### Debye temperature, formation energy and maximum zone-centre phonon frequency without LO shift in a set of crystals of space group Cm

Here we look at 17 crystals of space group Cm. Their Debye temperature, formation energy and maximum zone-centre phonon frequency without LO shift were calculated with PET-OMat-S in UPET and are given in the table.

```
crystal       elastic Debye temperature (K)  formation energy (eV/atom)  max. phonon at Γ, no LO shift (cm⁻¹)
Sc4GaB2N7                             611.8                      -1.098                                1335.1
W5Mo3N8                               576.7                      -0.366                                 651.2
ZrHf2TiN4                             542.4                      -1.792                                 559.9
Al4As2PN                              477.2                      -0.567                                 619.1
YInN2                                 476.6                      -0.773                                 546.1
WMoAs2P2                              451.1                      -0.283                                 419.9
Al3Ga2As3N2                           433.5                      -0.418                                 652.4
TiTa3Nb2C3                            415.6                      -0.602                                 655.9
ZrNb3C2                               408.0                      -0.518                                 620.1
AlIn6As5N2                            267.6                      -0.095                                 470.2
In3SbAsP                              230.1                      -0.156                                 282.2
AlGaIn2Sb3As                          226.8                      -0.162                                 310.5
Cd5SeS4                               212.1                      -0.640                                 276.2
MgZn2HgTe4                            180.6                      -0.481                                 262.8
Zn2Pb3Se2S3                           153.7                      -0.552                                 312.2
Bi3As                                 135.0                       0.022                                 148.9
In3CuSn                                85.0                       0.072                                 160.2
```

- The maximum zone-centre phonon frequency without LO shift spans from 148.9 cm⁻¹ for Bi3As to 1335.1 cm⁻¹ for Sc4GaB2N7.
- Crystals with a higher Debye temperature mostly have a higher maximum zone-centre phonon frequency without LO shift as well.
- Not every pair fits. ZrHf2TiN4 has a Debye temperature of 542.4 K and TiTa3Nb2C3 one of 415.6 K, so the Debye temperature of ZrHf2TiN4 is higher, but the maximum zone-centre phonon frequency without LO shift of ZrHf2TiN4 is lower: 559.9 cm⁻¹, compared with 655.9 cm⁻¹ for TiTa3Nb2C3.
- Al4As2PN and Al3Ga2As3N2 are another exception: Al4As2PN has the higher Debye temperature (477.2 K against 433.5 K), yet its maximum zone-centre phonon frequency without LO shift is lower, at 619.1 cm⁻¹ compared with 652.4 cm⁻¹.
- Averaged over the 7 crystals that contain nitrogen, the maximum zone-centre phonon frequency without LO shift is 690.6 cm⁻¹. For the rest it is 344.9 cm⁻¹.